## Results for crystals that contain barium: band gaps

My calculations with PW91 in FLEUR gave the band gaps of the 13 crystals that contain barium shown in the table. All structures were taken from an earlier relaxation with PBEsol. I added the mean atomic mass for comparison. It is taken from the formula and is not an output of the calculations.

```
crystal     structure  mean atomic mass (u)  band gap (eV)
BaNi2As2       I4/mmm                    81           0.00
BaSnNCl           R3m                    76           1.53
BaHf2PbO6        Pmm2                    80           3.62
BaSrZrHfO6       Pmmm                    59           3.50
BaNaSrClO6      F-43m                    38           1.08
Ba2ZrMoO6       Fm-3m                    56           0.00
BaSrTiSnO6        I-4                    49           3.09
Ba3ZrPb2O9      P-3m1                    71           1.11
BaGe             Cmcm                   105           0.00
BaPtSi3          I4mm                    83           0.00
BaCuO2           Cmcm                    58           0.00
Ba3SO2         I4/mmm                    79           1.88
Ba3SrSi8         Cmmm                    60           0.00
```

For these crystals, knowing the band gap does not tell me much about the mean atomic mass.

As is usual for PW91, the calculated band gaps are expected to be smaller than measured ones.